Below are 8 point defects in crystals that contain oxygen. The defect formation energy and maximum shift of a host atom shown for them are MACE-MPA-0+D3(BJ) results from MACE.

```
crystal	crystal structure	defect	defect formation energy (eV)	max. shift of a host atom (Å)
GaInO3	Cm	Ga-on-In antisite (6-fold site), cell of 30 atoms	-0.7	0.30
TeO2	P4_32_12	Cu interstitial, cell of 25 atoms	1.8	0.30
Na5ReO6	C2/m	Na vacancy (site 2 of 3), cell of 35 atoms	3.2	0.17
ZrTi2Pb3O9	Pmm2	Pb vacancy (site 2 of 2), cell of 29 atoms	3.7	0.55
Lu2TaNbO8	P2	Cu interstitial, cell of 25 atoms	3.9	0.14
ZrHfO4	P2_1	Hf interstitial, cell of 25 atoms	4.1	0.37
AlGaCu2O4	P-3m1	Cu-on-Al antisite, cell of 32 atoms	6.5	0.10
MgZn2O3	Cm	Mg vacancy (site 1 of 2), cell of 35 atoms	6.9	0.42
```

Put the maximum shift of a host atom next to the defect formation energy. No clear pattern shows up in this set.

The defects carry no charge. Their energies are given for exchange of atoms with the pure elements.